This table gives calculated maximum shift of a host atom and outward shift of the neighbours for 13 sulfur vacancies. The calculations used PET-OMat-S and were run in UPET.

```
crystal	crystal structure	defect	max. shift of a host atom (Å)	mean outward shift of neighbours (Å)
ZnCdSeS	Pmm2	S vacancy, cell of 31 atoms	0.69	-0.07
Zn2SeS	P3m1	S vacancy (site 2 of 3), cell of 35 atoms	0.70	-0.06
Zn2CdHgS4	P3m1	S vacancy (next to 4 Zn), cell of 31 atoms	0.66	-0.05
Sc3S2	R-3m	S vacancy, cell of 34 atoms	0.06	-0.01
Rb2MnS2	Ibam	S vacancy, cell of 29 atoms	0.23	-0.01
W2MoS6	–	S vacancy (next to 2 Mo and 1 W), sheet, cell of 26 atoms	0.06	0.01
Al2S3	Cc	S vacancy (site 1 of 3), cell of 29 atoms	1.06	0.03
GdS	rock salt	S vacancy, cell of 31 atoms	0.03	0.03
Sn2SeS3	Ima2	S vacancy (site 2 of 2), cell of 23 atoms	0.45	0.11
Mg2Pb2Se3S	Cm	S vacancy (next to 3 Mg and 3 Pb), cell of 31 atoms	0.66	0.12
Ti3SeS5	–	S vacancy (site 2 of 5), sheet, cell of 26 atoms	0.35	0.33
Cu2SeS	P3m1	S vacancy (site 1 of 3), cell of 35 atoms	0.65	0.37
ZrS2	–	S vacancy, sheet, cell of 35 atoms	0.42	0.42
```

The maximum shift of a host atom and the outward shift of the neighbours of these crystals show no evident connection. Although the maximum shift of a host atom of the S vacancy in Mg2Pb2Se3S (0.66 Å) is close to that of the S vacancy in Cu2SeS (0.65 Å), the two crystals differ markedly in outward shift of the neighbours, with 0.12 Å and 0.37 Å.